Worked example: densities of states at the Fermi level for crystals of two elements

The densities of states at the Fermi level of 10 crystals of two elements are given below. These values come from calculations with r2SCAN in VASP. The geometries used here come from an earlier relaxation with LDA. Note on the mass column: it comes from the formula alone, not from the calculations.

| crystal | structure | mean atomic mass (u) | DOS at the Fermi level (states/eV per atom) |
|---|---|---|---|
| NiPt | WC type | 127 | 1.16 |
| PtMo3 | Pm-3n | 121 | 0.83 |
| AgMo3 | Pm-3n | 99 | 0.65 |
| Mo3Ge | Pm-3n | 90 | 0.40 |
| Mn3Pt | P6_3/mmc | 90 | 0.43 |
| CdNi | WC type | 86 | 0.73 |
| NiAg | WC type | 83 | 0.84 |
| AlMo3 | Pm-3n | 79 | 0.41 |
| ZnNi | WC type | 62 | 0.67 |
| NiCu | WC type | 61 | 0.70 |

The highest density of states at the Fermi level in the table belongs to NiPt, at 1.16 states/eV per atom. The lowest belongs to Mo3Ge, at 0.40 states/eV per atom. Sorting by the density of states at the Fermi level does not put the mean atomic mass in any clear order. The two quantities appear unrelated here.

Compare PtMo3 and NiAg. Their densities of states at the Fermi level are nearly equal, 0.83 states/eV per atom and 0.84 states/eV per atom. Their mean atomic masses differ clearly, 121 u against 83 u. We now average the density of states at the Fermi level over two groups. For the 5 crystals that contain nickel, the mean is 0.82 states/eV per atom. For all others it is 0.54 states/eV per atom.